## Crystals that contain magnesium: volume per atom and band gap

We calculated volume per atom and band gap for 8 crystals that contain magnesium with r2SCAN, using VASP, and put the results in the table below.

```
crystal     structure  volume per atom (Å³)  band gap (eV)
MgZn2Se3         Imm2                  23.9          2.299
MgHgTeSe         Pmm2                  31.1          0.812
MgTiN2           R-3m                   9.8          0.652
MgCd4O5          R-3m                  12.4          0.622
MgHg2Te3         P3m1                  34.9          0.204
LaMg3           Fm-3m                  26.2          0.000
Mg4SnPbP4       I-42m                  21.5          0.000
MgPb3      Cu3Au type                  28.7          0.000
```

As far as this table goes, volume per atom and band gap look unrelated.